# Effective electron mass and band gap of crystals that contain lead

This page collects calculated effective electron mass and band gap for 6 crystals that contain lead. The calculations were carried out in SIESTA 5.4.2 at the PBE level. Band gaps calculated with PBE are usually smaller than measured ones. It should be kept in mind that some of these crystals exist only on paper. Calculations of this kind do not establish whether they can be made.

| crystal | electron mass (mₑ) | band gap (eV) |
|---|---|---|
| Sr2ZrPbO6 (P4mm) | 0.2 | 0.6 |
| Cd5PbSe6 (P3m1) | 0.2 | 0.9 |
| HfTi2Pb3O9 (P4/mmm) | 0.7 | 1.7 |
| InPbI3 (Cmcm) | 0.3 | 1.9 |
| CaZr2PbO6 (Pmm2) | 0.9 | 3.2 |
| PbF2 (Pnma) | 0.9 | 4.3 |

For PbF2, a band gap of 4.3 eV is calculated, which is the largest in the table. The smallest band gap is that of Sr2ZrPbO6, 0.6 eV. In general, the band gap is larger where the effective electron mass is larger. An exception is found for HfTi2Pb3O9 and InPbI3: the effective electron mass of HfTi2Pb3O9 is larger (0.7 mₑ against 0.3 mₑ), yet its band gap is smaller (1.7 eV against 1.9 eV).